I ran 17 crystals that contain carbon through the unnamed plane-wave code at the LDA level. The table gives their density of states near the Fermi level, volume per atom and formation energy. The mean atomic mass follows from the formula alone. The calculations don't give it.

```
crystal            DOS within 0.2 eV of the Fermi level (states/eV per atom)  volume per atom (Å³)  formation energy (eV/atom)  mean atomic mass (u)
Ta4Ge3C (P-43m)                                                         0.56                20.275                        0.73                119.21
SiPb2C (R3m)                                                            0.32                22.908                        0.84                113.62
Hf3Ge2Sn2C3 (R3m)                                                       0.30                18.481                        0.18                 95.42
RuWCN (Pmn2_1)                                                          0.40                 9.916                       −0.08                 77.73
NbWCN (Pmn2_1)                                                          0.13                10.329                       −0.80                 75.69
Zr3Nb3C4 (P3m1)                                                         0.56                13.874                       −0.57                 60.04
TiTaNbC3 (P3m1)                                                         0.32                10.446                       −0.78                 59.63
Zr2Si3Sn2C3 (R3m)                                                       0.29                15.889                        0.21                 54.02
MoC (P6_3mc)                                                            0.42                11.493                        0.15                 53.98
Zr2CN (P4/mmm)                                                          0.25                12.038                       −1.59                 52.12
Si3Ge2Sn2C3 (R3m)                                                       0.17                15.681                        0.33                 50.30
Zr3Ti3C4 (P3m1)                                                         0.27                13.437                       −0.72                 46.53
Si3GeSnC3 (P3m1)                                                        0.14                13.591                        0.32                 38.95
NbSiC2 (P6_3mc)                                                         0.41                11.920                        0.14                 36.25
Ti4VCrC4 (C2/m)                                                         0.57                10.625                       −0.60                 34.24
Si5Ge2C3 (Imm2)                                                         0.19                14.188                        0.53                 32.17
Si3GeC2 (I-4m2)                                                         0.16                13.342                        0.31                 30.15
```

The largest volume per atom in the table belongs to SiPb2C (22.908 Å³). The smallest belongs to RuWCN (9.916 Å³). Crystals with a higher formation energy mostly have a larger volume per atom as well. It's a tendency, not a rule. The trend breaks for RuWCN and Zr2CN. Their formation energies are −0.08 eV/atom and −1.59 eV/atom, their volumes per atom 9.916 Å³ and 12.038 Å³. So RuWCN has the higher formation energy but a smaller volume per atom. Group the crystals by whether they contain nitrogen. The 3 that do have a mean volume per atom of 10.761 Å³. The others come to 14.725 Å³. Calculations like these cannot show that every crystal here can be made. Some of them are only known on paper.